# Calculated outward shift of the neighbours, maximum shift of a host atom, density of states near the Fermi level and defect formation energy of point defects in crystals that contain platinum

Calculations with r2SCAN in the unnamed code provided the outward shift of the neighbours, maximum shift of a host atom, density of states near the Fermi level and defect formation energy of 12 point defects in crystals that contain platinum, which are listed in the table below.

\begin{tabular}{lrrrrrr}
\hline
crystal & crystal structure & defect & mean outward shift of neighbours (Å) & max. shift of a host atom (Å) & DOS within 0.4 eV of the Fermi level (states/eV per atom) & defect formation energy (eV) \\
\hline
Ti4Ni3PtSi4 & Pm & Ni vacancy (site 1 of 3), cell of 23 atoms & -0.129 & 0.15 & 0.535 & 2.5 \\
PtSi & Pnma & Pt vacancy, cell of 31 atoms & -0.109 & 0.24 & 0.234 & 0.4 \\
PtRu3 & Imm2 & Pt vacancy, cell of 35 atoms & -0.055 & 0.10 & 1.043 & 2.3 \\
Pt2W & Immm & Pt vacancy, cell of 26 atoms & -0.039 & 0.13 & 0.518 & 2.4 \\
TiAlPt2 & P4/mmm & Al-on-Ti antisite, −1\% biaxial strain in the (001) plane, cell of 48 atoms & 0.005 & 0.05 & 0.597 & 0.5 \\
Ti2NiPtSi2 & Pmn2\_1 & Pt-on-Ti antisite (11-fold site), cell of 24 atoms & 0.005 & 0.06 & 0.546 & 1.7 \\
Pt2SiGe & P2\_1/m & Si vacancy, cell of 31 atoms & 0.010 & 0.15 & 0.244 & 1.2 \\
Zr2PtIr3Si4 & P-4m2 & Pt-on-Ir antisite (5-fold site), cell of 30 atoms & 0.019 & 0.05 & 0.347 & -0.1 \\
PtRu2 & Immm & Pt-on-Ru antisite, cell of 27 atoms & 0.034 & 0.05 & 0.860 & -0.1 \\
Pt3Sn4 & R-3m & Sn vacancy (6-fold site), cell of 27 atoms & 0.092 & 0.12 & 0.341 & 2.2 \\
PdPt5Si5Ge & P4mm & Si vacancy (site 3 of 5), cell of 47 atoms & 0.109 & 0.16 & 0.151 & 0.4 \\
GaPt5P & P4/mmm & Ga-on-Pt antisite (11-fold site), cell of 28 atoms & 0.214 & 0.32 & 0.314 & 0.7 \\
\hline
\end{tabular}

For most pairs of crystals, the one with the higher density of states near the Fermi level has the smaller maximum shift of a host atom. One counterexample is the Pt vacancy in PtRu3, whose density of states near the Fermi level of 1.043 states/eV per atom is higher than that of the Pt-on-Ir antisite in Zr2PtIr3Si4 (0.347 states/eV per atom). Its maximum shift of a host atom of 0.10 Å is nevertheless larger than the 0.05 Å found for the Pt-on-Ir antisite in Zr2PtIr3Si4.

The defect energies are for neutral defects, with atoms exchanged against the pure elements.